# Calculated effective electron mass, mean nearest-neighbour distance and density of crystals that contain aluminium

Calculations with r2SCAN+D3(BJ) in GPAW 26.7.0 give the effective electron mass, mean nearest-neighbour distance and density of 7 crystals that contain aluminium, collected in the table. Unlike the other columns, the mean atomic mass comes directly from the formula, not from the calculations.

| crystal | electron mass (mₑ) | mean nearest-neighbour distance (Å) | density (g/cm³) | mean atomic mass (u) |
|---|---|---|---|---|
| AlGa2As3 (I-4m2) | 0.089 | 2.45 | 4.788 | 65 |
| AlIn3P4 (Cm) | 0.123 | 2.45 | 4.288 | 62 |
| AlCdS2Cl (P2/m) | 0.286 | 2.43 | 3.549 | 48 |
| Al2AsP (R3m) | 0.317 | 2.39 | 3.094 | 40 |
| AlB3P4 (Imm2) | 0.250 | 1.91 | 2.087 | 23 |
| AlBN2 (P-4m2) | 0.405 | 1.69 | 3.408 | 16 |
| Al3B5N8 (P-6m2) | 1.054 | 1.61 | 2.242 | 15 |

With 1.054 mₑ, Al3B5N8 shows the largest effective electron mass. AlGa2As3 shows the smallest, with 0.089 mₑ. A larger effective electron mass mostly goes with a lower mean atomic mass. AlCdS2Cl departs from this trend: its effective electron mass of 0.286 mₑ exceeds the 0.250 mₑ of AlB3P4, yet its mean atomic mass of 48 u is higher than the 23 u of AlB3P4. The mean effective electron mass is 0.570 mₑ among the 3 crystals that contain boron and 0.204 mₑ among the others.